Crystals of two elements and their computed shear modulus and volume per atom

For 14 crystals of two elements I ran rev-vdW-DF2 calculations in CP2K. The table shows the resulting shear modulus and volume per atom.

```
crystal             shear modulus (GPa)  volume per atom (Å³)
WO3 (ReO3 type)                   131.0                  13.7
WO3 (P4/nmm)                       97.3                  13.9
PtAs2 (Pa-3)                       83.9                  18.6
PtSi2 (Pnnm)                       73.1                  16.2
WAs2 (I4/mcm)                      71.5                  17.2
SiO2 (P6_222)                      48.8                  13.8
AlAs (wurtzite)                    39.0                  23.5
GeS (R3m)                          28.6                  21.1
GeSn (wurtzite)                    27.4                  30.2
GeSn (zinc blende)                 27.0                  30.3
Se3S (Im-3m)                       18.3                  21.5
GeSe (Pnma)                        17.1                  24.1
InSe (R3m)                         14.2                  30.4
LiCl (zinc blende)                  8.2                  20.6
```

I get the highest shear modulus for WO3 (ReO3 type), 131.0 GPa, and the lowest shear modulus for LiCl, 8.2 GPa. The shear modulus and the volume per atom run against each other fairly well: a higher shear modulus mostly means a smaller volume per atom, with some exceptions.

It doesn't hold for every pair. For GeSn (wurtzite) I get a shear modulus of 27.4 GPa and a volume per atom of 30.2 Å³, for LiCl a shear modulus of 8.2 GPa and a volume per atom of 20.6 Å³, so GeSn (wurtzite) has the higher shear modulus but its volume per atom is larger. The 3 crystals that contain tungsten have a mean shear modulus of 99.9 GPa, the others one of 35.1 GPa.